Surface energy, density of states near the Fermi level and mean nearest-neighbour distance of films with (010) faces that contain germanium

The table holds calculated surface energy, density of states near the Fermi level and mean nearest-neighbour distance of 11 films with (010) faces that contain germanium. Method: PBE. Program: GPAW.

```
crystal        crystal structure    film  surface energy (J/m²)  DOS within 0.2 eV of the Fermi level (states/eV per atom)  mean nearest-neighbour distance (Å)
CoNiGe2(010)              Pmc2_1  17.8 Å                    1.8                                                      0.385                                2.335
NiGe(010)                   Pmmn  10.1 Å                    1.1                                                      0.410                                2.382
Ni2SiGe(010)              P2_1/m   6.8 Å                    1.6                                                      0.445                                2.285
NiPdGe2(010)              Pmn2_1  11.3 Å                    1.4                                                      0.457                                2.441
TiGe2(010)                  Fddd   6.5 Å                    1.2                                                      0.515                                2.622
W3Si4Ge2(010)               C2/m   6.9 Å                    2.0                                                      0.673                                2.542
W2Si3Ge(010)                Amm2   6.9 Å                    2.1                                                      0.691                                2.546
MoGe2(010)                  Pnma   3.5 Å                    1.6                                                      0.696                                2.540
TiNbGe2(010)                Cmmm   9.5 Å                    1.0                                                      0.697                                2.633
YGe(010)                    Cmcm   5.4 Å                    1.0                                                      1.001                                2.888
Ca2GeSn(010)                Amm2   4.7 Å                    0.8                                                      1.066                                2.834
```

Sorted by density of states near the Fermi level, the crystals show a mostly rising mean nearest-neighbour distance. A crystal with a higher density of states near the Fermi level usually has a larger mean nearest-neighbour distance. Compare MoGe2(010) and TiGe2(010). For MoGe2(010), the density of states near the Fermi level is 0.696 states/eV per atom, for TiGe2(010) it is 0.515 states/eV per atom. So the density of states near the Fermi level of MoGe2(010) is higher. But the mean nearest-neighbour distance of MoGe2(010), 2.540 Å, is smaller than that of TiGe2(010), 2.622 Å. Split the table by whether the crystals contain nickel. The 4 that do have a mean density of states near the Fermi level of 0.424 states/eV per atom. The others have a mean of 0.763 states/eV per atom. Ca2GeSn(010) has the highest density of states near the Fermi level in the table, 1.066 states/eV per atom. The lowest density of states near the Fermi level belongs to CoNiGe2(010), with 0.385 states/eV per atom.